Below are the maximum zone-centre phonon frequency without LO shift, Debye temperature and longitudinal speed of sound of 14 crystals that contain cadmium. These were computed, not measured. We used PET-OMat-S as run in UPET. Unlike the other columns, the mean atomic mass was not computed. It was derived from the formula.

\begin{tabular}{lrrrrr}
\hline
crystal & structure & max. phonon at Γ, no LO shift (cm⁻¹) & elastic Debye temperature (K) & longitudinal speed of sound (km/s) & mean atomic mass (u) \\
\hline
CdSnSeO2 & P4/mmm & 711.41 & 325.2 & 4.7 & 68.4 \\
Ti3CdC & Pm-3m & 642.97 & 543.9 & 6.8 & 53.6 \\
Zn2CdCuO4 & P3m1 & 532.26 & 310.5 & 5.1 & 46.3 \\
CdAg2SiSe2S2 & C2 & 466.81 & 206.3 & 3.8 & 72.3 \\
BeCd5Te4Se2 & P3m1 & 443.24 & 175.8 & 3.3 & 103.3 \\
Mg2Cd2TeSe3 & R3m & 304.35 & 195.3 & 3.7 & 79.7 \\
MgCd7Se8 & P3m1 & 281.64 & 191.0 & 3.6 & 90.2 \\
ZnCdHg4S6 & Cm & 281.14 & 195.4 & 3.5 & 97.7 \\
Cd5SeS4 & Cm & 276.24 & 212.1 & 3.9 & 76.9 \\
CdHg5S6 & Pm & 268.44 & 178.1 & 3.3 & 109.0 \\
Cd4Se3S & P3m1 & 257.51 & 189.7 & 3.6 & 89.8 \\
MgCd5Te3Se3 & P3m1 & 244.70 & 170.6 & 3.3 & 100.5 \\
Cd4Bi6ICl & C2 & 171.13 & 85.6 & 1.8 & 155.5 \\
Cd6Te3Se2S & C2/m & 158.91 & 207.1 & 3.5 & 103.9 \\
\hline
\end{tabular}

A higher longitudinal speed of sound generally went with a lower mean atomic mass. This was a tendency, not a strict rule. Cd6Te3Se2S went against this. Its longitudinal speed of sound was higher than that of MgCd5Te3Se3 (3.5 km/s against 3.3 km/s). Yet its mean atomic mass was higher: 103.9 u against 100.5 u.